Density of states near the Fermi level, formation energy and mean nearest-neighbour distance for a set of crystals that contain nitrogen

For 6 crystals that contain nitrogen, the following table gives the density of states near the Fermi level, formation energy and mean nearest-neighbour distance as calculated with r2SCAN+D3(BJ) in the unnamed code.

| crystal | DOS within 0.2 eV of the Fermi level (states/eV per atom) | formation energy (eV/atom) | mean nearest-neighbour distance (Å) |
|---|---|---|---|
| WMoN2 (P-6m2) | 0.508 | -0.359 | 2.163 |
| VMoN2 (P-6m2) | 0.460 | -0.960 | 2.095 |
| W2N3 (P6_3/mmc) | 0.354 | -0.211 | 2.045 |
| Al3BSb2N2 (Pm) | 0.232 | -0.340 | 1.980 |
| Ga3BSb2N2 (Pm) | 0.226 | -0.143 | 2.019 |
| In3BSb2N2 (Pm) | 0.155 | -0.051 | 2.183 |

The formation energy is highest for In3BSb2N2, at -0.051 eV/atom, and lowest for VMoN2, at -0.960 eV/atom. Crystals with a higher density of states near the Fermi level tend to have a lower formation energy, though the relation is not strict. The tendency does not hold for WMoN2 and VMoN2. With 0.508 states/eV per atom against 0.460 states/eV per atom, WMoN2 has the higher density of states near the Fermi level, yet its formation energy is higher: -0.359 eV/atom against -0.960 eV/atom.